The calculations used r2SCAN as implemented in VASP 6.6.1. They were carried out for 14 crystals of space group P2/m. The table gives the resulting densities of states near the Fermi level. The calculations used structures relaxed earlier with PBE+D3(BJ). The column of mean atomic mass was not calculated. It is derived from each formula.

| crystal | DOS within 0.2 eV of the Fermi level (states/eV per atom) | mean atomic mass (u) |
|---|---|---|
| VSnS4 | 0.46 | 49.65 |
| VPtS4 | 0.44 | 62.38 |
| NbSnSe2S2 | 0.42 | 72.28 |
| TiSnSe4 | 0.24 | 80.41 |
| YNbSe4 | 0.15 | 82.95 |
| TaPtS4 | 0.58 | 84.05 |
| ZrSnSe4 | 0.17 | 87.64 |
| TaGaSe4 | 0.23 | 94.43 |
| TaPtSe4 | 0.56 | 115.32 |
| NbSnTe4 | 0.43 | 120.34 |
| HfVTe4 | 0.33 | 123.31 |
| VPtTe4 | 0.43 | 126.07 |
| PtSnTe4 | 0.33 | 137.36 |
| TaPtTe4 | 0.57 | 147.74 |

In this table, the density of states near the Fermi level does not follow the mean atomic mass in any clear way. The mean atomic mass is almost equal for YNbSe4 and TaPtS4, at 82.95 u and 84.05 u. The density of states near the Fermi level is not. It is 0.15 states/eV per atom for YNbSe4 and 0.58 states/eV per atom for TaPtS4.